**Point defects in crystals that contain silver, calculated defect formation energy, maximum gap near the Fermi level and outward shift of the neighbours**

This table holds calculated values of the defect formation energy, maximum gap near the Fermi level and outward shift of the neighbours for 12 point defects in crystals that contain silver. All calculations used PBE and were run in VASP 6.6.1.

| crystal | crystal structure | defect | defect formation energy (eV) | max. gap near the Fermi level (eV) | mean outward shift of neighbours (Å) |
|---|---|---|---|---|---|
| LaAgO2 | R-3m | O vacancy, cell of 27 atoms | 4.1 | 1.6 | -0.41 |
| GaAgSbCl | R3m | Ag vacancy, cell of 27 atoms | 0.0 | 0.5 | 0.05 |
| LiAgCl2 | P3m1 | Li vacancy, cell of 35 atoms | 3.7 | 2.5 | 0.22 |
| AgBiTeSe | R3m | Te vacancy, cell of 27 atoms | 1.2 | 0.5 | -0.60 |
| Na5AgF6 | P2/m | F vacancy (site 3 of 4), cell of 23 atoms | 5.9 | 2.0 | 0.17 |
| Cs5AgSe3 | P-62m | Cs vacancy (3-fold site), cell of 26 atoms | 1.7 | 1.0 | 0.30 |
| AgGaS2 | I-42d | Ag vacancy, cell of 31 atoms | 1.0 | 1.2 | -0.12 |
| KAg3Se2 | C2/m | Se vacancy (site 2 of 2), cell of 35 atoms | 1.5 | 0.6 | -0.54 |
| Li2AlAgN2 | Pmn2_1 | Ag vacancy, cell of 23 atoms | -0.8 | 0.5 | -0.23 |
| AgCl | rock salt | Ag vacancy, cell of 31 atoms | -0.5 | 1.1 | 0.12 |
| TaAgO3 | R-3c | Ta-on-Ag antisite, cell of 30 atoms | 0.4 | 0.9 | -0.37 |
| ScAgS2 | R3m | Sc vacancy, cell of 27 atoms | 7.4 | 1.4 | 0.07 |

As a rule, the defect formation energy tends to be higher where the maximum gap near the Fermi level is larger. An example that does not fit is the Ag vacancy in AgCl, whose maximum gap near the Fermi level (1.1 eV) is larger than that of the Te vacancy in AgBiTeSe (0.5 eV), although its defect formation energy (-0.5 eV) is lower than that of the Te vacancy in AgBiTeSe (1.2 eV). Of all entries, the Sc vacancy in ScAgS2 has the highest defect formation energy (7.4 eV), while the Ag vacancy in Li2AlAgN2 has the lowest (-0.8 eV). The defect energies are given for neutral defects, with atoms exchanged with the pure elements.